**Point defects in crystals that contain oxygen: change in volume per atom and distance to the site's neighbours**

Below you will find 14 point defects in crystals that contain oxygen with their change in volume per atom and distance to the site's neighbours, all of them computed with MACE-MPA-0+D3(BJ) in MACE 0.3.16.

| crystal | crystal structure | defect | change in volume (%) | mean distance to neighbours (Å) |
|---|---|---|---|---|
| Si2CO6 | C2 | 25% Sb | 7.73 | 2.00 |
| LaYAl2O6 | R32 | Pb-doped, cell of 40 atoms | 4.85 | 2.14 |
| GeO2 | I4_1/amd | S-doped, cell of 30 atoms | 4.49 | 2.24 |
| Zr4HfO10 | I4/mmm | 25% Y | 3.66 | 2.33 |
| AlGaO3 | R32 | Pb-doped, cell of 40 atoms | 3.36 | 2.18 |
| MgZn2O3 | P3m1 | Y-doped, cell of 36 atoms | 3.21 | 2.18 |
| AlInO3 | R32 | S-doped, cell of 40 atoms | 3.04 | 2.27 |
| SrTiO3 | cubic perovskite | Te-doped, cell of 35 atoms | 3.01 | 2.08 |
| MgGeO3 | Cm | 25% Ga | 2.20 | 2.05 |
| Mg2ZnCdO4 | Cmmm | 6.25% F, −2% biaxial strain in the (110) plane | 1.59 | 2.29 |
| LaYTa2O8 | P2 | N-doped, cell of 24 atoms | 1.39 | 1.87 |
| YTaO4 | P2_1 | N-doped, cell of 24 atoms | 1.06 | 2.03 |
| HfTiPb2O6 | I4mm | In-doped, cell of 40 atoms | −0.18 | 2.66 |
| In2O3 | R-3c | Sn-doped, cell of 40 atoms | −0.27 | 2.13 |

I don't see a clear connection between the distance to the site's neighbours and the change in volume per atom in these results. The distance to the site's neighbours is almost the same for Si2CO6 with 25% Sb and N-doped YTaO4, 2.00 Å and 2.03 Å, while the change in volume per atom differs clearly, 7.73 % against 1.06 %.